Crystals of three elements: elastic constant C13, maximum zone-centre phonon frequency without LO shift, formation energy and elastic constant C44

This table gives 10 crystals of three elements and their elastic constant C13, maximum zone-centre phonon frequency without LO shift, formation energy and elastic constant C44. All values come from MACE-MPA-0 calculations run in MACE.

| crystal | structure | C13 (GPa) | max. phonon at Γ, no LO shift (cm⁻¹) | formation energy (eV/atom) | C44 (GPa) |
|---|---|---|---|---|---|
| Na2SO | P31m | 25.8 | 671 | -1.121 | 12.29 |
| Ca3AlN3 | P4/mmm | 44.6 | 879 | -0.829 | 33.25 |
| PdPtSi | P3m1 | 134.1 | 323 | -0.629 | 79.06 |
| Pd4SiGe | P-6m2 | 120.6 | 265 | -0.467 | 30.60 |
| MnMoB2 | I-4m2 | 194.8 | 723 | -0.455 | 205.69 |
| ZrVAl6 | P4/mmm | 86.3 | 344 | -0.302 | 79.38 |
| InAuS2 | P3m1 | 14.7 | 271 | -0.239 | 2.50 |
| Si4SnC5 | I-4 | 131.7 | 776 | -0.031 | 179.75 |
| Co2NiCu3 | P-3m1 | 80.4 | 248 | 0.048 | 50.20 |
| Co3Ni2Pd | P3m1 | 105.8 | 257 | 0.071 | 89.38 |

The lowest elastic constant C13 is found for InAuS2, with 14.7 GPa. The highest is found for MnMoB2, with 194.8 GPa. The elastic constant C44 and the elastic constant C13 tend to rise together. A higher elastic constant C44 usually goes with a higher elastic constant C13. The tendency does not hold for ZrVAl6 and Pd4SiGe. The elastic constant C44 of ZrVAl6 is higher: 79.38 GPa against 30.60 GPa. But its elastic constant C13 is lower: 86.3 GPa against 120.6 GPa. The comparison of Co3Ni2Pd with PdPtSi also runs against the tendency. The elastic constant C44 of Co3Ni2Pd is 89.38 GPa, and that of PdPtSi is 79.06 GPa. The elastic constant C13 of Co3Ni2Pd, however, is lower, at 105.8 GPa compared with 134.1 GPa. The table holds 3 crystals that contain silicon. The mean elastic constant C13 is 128.8 GPa for these and 78.9 GPa for the rest.